Substitution energy and distance to the site's neighbours of magnesium-doped crystals: calculated values

The substitution energy and distance to the site's neighbours of 9 magnesium-doped crystals are given below. These values come from calculations with PET-OMat-S in UPET.

| crystal | crystal structure | defect | substitution energy (eV) | mean distance to neighbours (Å) |
|---|---|---|---|---|
| Si11Ge | P3m1 | Mg-doped, cell of 48 atoms | 2.062 | 2.560 |
| ScAl2GaN4 | P3m1 | Mg-doped, cell of 32 atoms | 2.385 | 2.078 |
| In7Pt3 | Im-3m | Mg-doped, cell of 40 atoms | −0.494 | 2.820 |
| GaBP2 | P3m1 | Mg-doped, cell of 36 atoms | 0.735 | 2.387 |
| Al5Ga2As7 | C2 | Mg-doped, cell of 28 atoms | 0.190 | 2.600 |
| AlGaIn2O6 | R3 | Mg-doped, cell of 40 atoms | 2.047 | 2.109 |
| NaH | rock salt | Mg-doped, cell of 32 atoms | 0.964 | 2.075 |
| Al3Ga3As4P2 | P3m1 | Mg-doped, cell of 36 atoms | 0.382 | 2.560 |
| Mo | bcc | Mg-doped, cell of 32 atoms | 0.912 | 2.791 |

Look at the column for the distance to the site's neighbours. Its largest entry, 2.820 Å, is that of Mg-doped In7Pt3. Its smallest entry, 2.075 Å, is that of Mg-doped NaH. A tendency appears when we sort by the distance to the site's neighbours. As the distance to the site's neighbours becomes larger, the substitution energy mostly becomes lower. An example against the trend is Mg-doped Si11Ge compared with Mg-doped NaH. With 2.560 Å against 2.075 Å, Mg-doped Si11Ge has the larger distance to the site's neighbours. Its substitution energy, however, is higher: 2.062 eV against 0.964 eV. The defects have no net charge. Atoms removed or added are exchanged with the pure elements.